**Density of states near the Fermi level and Fermi velocity for elemental crystals**

The density of states near the Fermi level and Fermi velocity given here for 7 elemental crystals come from LDA calculations in PySCF 2.15.1. Structures had been relaxed with PBEsol before these calculations.

| crystal | DOS within 0.2 eV of the Fermi level (states/eV per atom) | mean Fermi velocity (×10⁵ m/s) |
|---|---|---|
| Nd (hcp) | 2.82 | 1.74 |
| Mo (fcc) | 1.26 | 5.53 |
| Fe (hcp) | 1.19 | 3.80 |
| Co (hcp) | 0.82 | 3.87 |
| Sb (fcc) | 0.68 | 14.23 |
| Sn (I4_1/amd) | 0.46 | 13.08 |
| Si (bcc) | 0.45 | 18.06 |

As a rule, the density of states near the Fermi level is lower where the Fermi velocity is higher. Mo is an exception: its Fermi velocity is higher than that of Fe (5.53 ×10⁵ m/s against 3.80 ×10⁵ m/s), yet its density of states near the Fermi level is higher (1.26 states/eV per atom against 1.19 states/eV per atom). The highest density of states near the Fermi level belongs to Nd (2.82 states/eV per atom), the lowest density of states near the Fermi level to Si (0.45 states/eV per atom).